### Lattice parameter c and density for a set of crystals of space group C2/m that contain platinum

Listed here are 6 crystals of space group C2/m that contain platinum with their lattice parameter c and density, calculated with HSE06 in the unnamed code.

```
crystal       c (Å)  density (g/cm³)
Ti2Co3PtIr2  5.2575            13.69
TaPt5        5.6296            20.79
Fe2Ni4Pt3    5.8088            13.04
Ni2Pt2W      5.9761            17.30
Pd3PtSi8     8.2394             6.53
PdPt3Si8     8.2451             8.06
```

The lattice parameter c ranges from 5.2575 Å for Ti2Co3PtIr2 to 8.2451 Å for PdPt3Si8. The density tends to fall as the lattice parameter c rises. An exception is TaPt5. Its lattice parameter c is larger than that of Ti2Co3PtIr2 (5.6296 Å against 5.2575 Å), but its density is higher: 20.79 g/cm³ against 13.69 g/cm³.